Computed elastic constant C13 and Fermi velocity for crystals that contain oxygen

Calculations with LDA in SIESTA supply the elastic constant C13 and Fermi velocity of 6 crystals that contain oxygen, which the following table sets side by side.

```
crystal          C13 (GPa)  mean Fermi velocity (×10⁵ m/s)
InHgO (P4/mmm)       60.56                            7.79
SrAgO2 (P4/mmm)      33.51                            8.02
CdCoO2 (P-4m2)      130.07                            1.57
CuPdO2 (R-3m)       171.88                            3.07
CdCuO2 (P-4m2)       90.80                            5.00
InAgO (P4/mmm)       86.78                            5.29
```

- The table shows an opposing tendency: a higher Fermi velocity usually goes with a lower elastic constant C13.
- The trend does not hold for CuPdO2 and CdCoO2. The Fermi velocity of CuPdO2 (3.07 ×10⁵ m/s) exceeds that of CdCoO2 (1.57 ×10⁵ m/s), while the elastic constant C13 of CuPdO2 (171.88 GPa) is higher than the 130.07 GPa of CdCoO2.
- Between SrAgO2, at 33.51 GPa, and CuPdO2, at 171.88 GPa, lie the elastic constants C13 of all the other crystals.